Below are the change in volume per atom, distance to the site's neighbours and substitution energy of 11 bromine-doped crystals. The calculations used PET-OMAD-S as implemented in UPET 0.3.1.

```
crystal   crystal structure                                                              defect  change in volume (%)  mean distance to neighbours (Å)  substitution energy (eV)
Cd4Te3S                Pmm2                                          Br-doped, cell of 32 atoms                  2.30                           2.9556                     0.009
CuS2                   Pa-3                                          Br-doped, cell of 24 atoms                  1.86                           2.2980                     0.802
Cu3Se2                 Cmm2                                          Br-doped, cell of 30 atoms                  1.51                           2.7934                     0.115
PbS               rock salt                                          Br-doped, cell of 32 atoms                  1.38                           3.1222                    -0.099
Ag2GeS3              Cmc2_1                                          Br-doped, cell of 48 atoms                  1.24                           2.4142                     0.145
PdTeSe                 P3m1                                          Br-doped, cell of 27 atoms                  1.21                           2.6836                     0.032
PtTeSe                   Cm                                          Br-doped, cell of 27 atoms                  0.67                           2.6845                     0.483
In2Se3                 P6_1                                          Br-doped, cell of 30 atoms                  0.56                           2.9390                    -0.369
ZnCdSeS                P3m1                                          Br-doped, cell of 36 atoms                  0.48                           2.7401                    -0.013
KNbSe2             P6_3/mmc  Br-doped, −2% biaxial strain in the (0001) plane, cell of 32 atoms                  0.35                           2.6894                     0.826
Cd3TeSe2              P-3m1                                          Br-doped, cell of 24 atoms                 -0.30                           3.0056                    -1.173
```

The change in volume per atom is largest for Br-doped Cd4Te3S, at 2.30 %, and smallest for Br-doped Cd3TeSe2, at -0.30 %. Knowing the change in volume per atom of a crystal in this table tells little about its substitution energy. The mean change in volume per atom is 0.64 % among the 7 crystals that contain selenium and 1.69 % among the rest.